### Results for crystals of two elements: density, Fermi velocity and volume per atom

We calculated the density, Fermi velocity and volume per atom of 13 crystals of two elements with AM05+SOC. The runs were done in VASP. The table below collects the results. The mean atomic mass is not a computed result. It follows directly from the chemical formula.

```
crystal           mean atomic mass (u)  density (g/cm³)  mean Fermi velocity (×10⁵ m/s)  volume per atom (Å³)
TiS (NiAs type)                  39.96              4.7                           2.781                  14.2
AlNi (CsCl type)                 42.84              6.1                           7.309                  11.7
NbS (NiAs type)                  62.48              6.8                           5.323                  15.2
NaPd (Fd-3m)                     64.70              6.1                           4.340                  17.7
NaIn (Fd-3m)                     68.91              4.6                           7.113                  24.8
TaN (rock salt)                  97.48             15.5                           9.453                  10.5
HfS (NiAs type)                 105.28             10.7                           4.729                  16.4
AlIr (CsCl type)                109.60             13.7                           4.193                  13.3
NaAu (Fd-3m)                    109.98              9.4                           7.324                  19.4
AlPt (CsCl type)                111.03             12.9                           9.452                  14.3
TaAs (rock salt)                127.94             12.1                           5.865                  17.6
Ta3Nb (Fm-3m)                   158.94             15.0                           5.450                  17.5
Ta3Ru (Fm-3m)                   160.98             16.4                           5.270                  16.3
```

We find no clear trend between the mean atomic mass and the Fermi velocity. For the 3 crystals that contain sulfur, the Fermi velocity averages 4.278 ×10⁵ m/s. For the others, it averages 6.577 ×10⁵ m/s. With mean atomic masses of 109.60 u and 111.03 u, AlIr and AlPt are almost equal in mean atomic mass. Their Fermi velocities, 4.193 ×10⁵ m/s and 9.452 ×10⁵ m/s, are well apart.